## Distance to the site's neighbours and maximum atomic spin moment calculated for boron-doped crystals

We calculated the distance to the site's neighbours and maximum atomic spin moment of 14 boron-doped crystals with r2SCAN, using the unnamed code, and collect the results in the table below.

```
crystal    crystal structure                     defect  mean distance to neighbours (Å)  max. spin moment of an atom (μB)
Ba3SiO5               I4/mcm  B-doped, cell of 72 atoms                            1.512                              0.08
ZrSiO4                I4_1/a  B-doped, cell of 60 atoms                            1.503                              0.17
Th2SiGeO8              I-4m2  B-doped, cell of 48 atoms                            1.489                              0.17
GeS2                    Fdd2  B-doped, cell of 36 atoms                            1.927                              0.18
CaC2                    C2/m  B-doped, cell of 24 atoms                            1.362                              0.18
ZrSiC2                  P3m1  B-doped, cell of 48 atoms                            2.059                              0.18
Y2CN2O2             P6_3/mmc  B-doped, cell of 42 atoms                            1.329                              0.20
SiO2                  P3_221  B-doped, cell of 27 atoms                            1.462                              0.23
CsCSN                   Pnma  B-doped, cell of 32 atoms                            1.319                              0.29
MgSiO3                  Cmcm  B-doped, cell of 60 atoms                            1.961                              0.50
Sc2Ge2O7                C2/m  B-doped, cell of 33 atoms                            1.494                              0.54
GeO2                    Pbcn  B-doped, cell of 24 atoms                            1.873                              0.55
In2Si2O7                C2/m  B-doped, cell of 44 atoms                            1.482                              0.56
Sr3MnN3               P6_3/m  B-doped, cell of 28 atoms                            1.796                              1.56
```

Among the crystals considered, B-doped ZrSiC2 has the largest distance to the site's neighbours (2.059 Å), whereas B-doped CsCSN has the smallest distance to the site's neighbours (1.319 Å). Across the crystals listed, the distance to the site's neighbours gives no reliable indication of the maximum atomic spin moment.